Each of the 8 crystals that contain sulfur in the table was calculated with LDA in SIESTA 5.4.2, and the rows give the resulting effective hole mass and band gap. Lattice and atomic positions were taken from an earlier relaxation carried out with PBE.

```
crystal     structure  hole mass (mₑ)  band gap (eV)
CoSbS           P2_13            0.53           0.50
MgZn4S5           R3m            0.45           2.14
NaS             P-62m            1.02           0.66
AlInS3            R3c            0.66           1.21
BaPt2S3      P4_12_12            1.05           0.79
Zn3Cd2SeS4        R3m            0.31           1.18
MnPbS2           C2/m            0.31           0.41
Mg4Te2SeS      I4/mmm            0.51           0.87
```

The effective hole mass and the band gap show no clear relation in this table. The band gap spans from 0.41 eV for MnPbS2 to 2.14 eV for MgZn4S5.